For each of 6 crystals that contain selenium, the table gives volume per atom, maximum zone-centre phonon frequency without LO shift, bulk modulus and shear modulus. These are MACE-MPA-0 results obtained with MACE 0.3.16.

```
crystal      structure  volume per atom (Å³)  max. phonon at Γ, no LO shift (cm⁻¹)  bulk modulus (GPa)  shear modulus (GPa)
Zn3CdTe2Se2      P-4m2                  28.3                                199.73                  46                 18.5
ZnCo2Se4        spinel                  19.1                                286.63                  87                 38.2
V4InAuSe8        F-43m                  22.6                                255.12                  66                 13.4
PdSnSe           P2_13                  21.9                                171.17                  70                 25.4
TaNbSe5           C2/m                  28.3                                238.73                  27                 18.1
CdPb2Se2S         Immm                  27.2                                195.48                  47                 20.9
```

Of the crystals listed, ZnCo2Se4 has the highest bulk modulus and TaNbSe5 the lowest. Bulk modulus and volume per atom tend to move in opposite directions: where bulk modulus is higher, volume per atom is mostly smaller.